Using CP2K 2026.2 with PBE, we calculated the gap between filled and empty levels and maximum atomic spin moment of 12 nitrogen-doped crystals that contain oxygen. The results are tabulated here. Prior to these calculations, the geometries were relaxed using r2SCAN.

```
crystal	crystal structure	defect	gap between filled and empty levels (eV)	max. spin moment of an atom (μB)
MgSb2O6	P4_2/mnm	N-doped, cell of 36 atoms	1.277	0.9
Ba3Ti2O7	Fmm2	N-doped, cell of 24 atoms	0.000	0.9
SrCaO2	R-3m	N-doped, cell of 28 atoms	0.415	0.9
CaSeO4	I4_1/a	N-doped, cell of 24 atoms	1.176	0.9
ZrTiPb2O6	I4mm	N-doped, cell of 30 atoms	0.000	0.9
Na2MoO4	spinel	N-doped, cell of 28 atoms	0.379	0.8
Mg2SiO4	P-3m1	N-doped, cell of 42 atoms	0.000	0.8
Ta2O5	Cmmm	N-doped, cell of 28 atoms	1.189	0.8
WMoO6	P4cc	N-doped, cell of 32 atoms	0.000	0.7
Sc2AlGaO6	Cm	N-doped, cell of 40 atoms	0.697	0.7
HfO2	P4_2/nmc	N-doped, cell of 24 atoms	0.469	0.7
Zn2Ni3O8	P6_3mc	N-doped, cell of 26 atoms	0.000	0.3
```

Within this table, maximum atomic spin moment gives little indication of gap between filled and empty levels.